Calculated quantities: electron affinity and band gap. Set: 6 films that contain silicon. Method: PBEsol+D3(BJ). Program: SIESTA 5.4.2. Atomic positions and cell parameters were taken from a preceding PBEsol relaxation.

```
crystal        crystal structure    film  electron affinity (eV)  band gap (eV)
Sr2Si(110)                  Pnma   4.3 Å                    0.81          0.384
Si2N2O(010)               Cmc2_1  11.0 Å                    3.48          3.112
SiGeO4(110)               I4_1md   4.3 Å                    5.44          3.137
Si3N4(0001)               P6_3/m   4.4 Å                    4.61          1.208
ZnSiCS(11-20)                R3m   8.2 Å                    4.01          0.714
SiO2(110)                 C222_1  13.1 Å                    4.83          2.049
```

Crystals with a larger electron affinity mostly have a larger band gap as well. Si3N4(0001) and Si2N2O(010) deviate from this tendency. Si3N4(0001) has the larger electron affinity of the two (4.61 eV against 3.48 eV), yet its band gap is smaller than that of Si2N2O(010) (1.208 eV against 3.112 eV).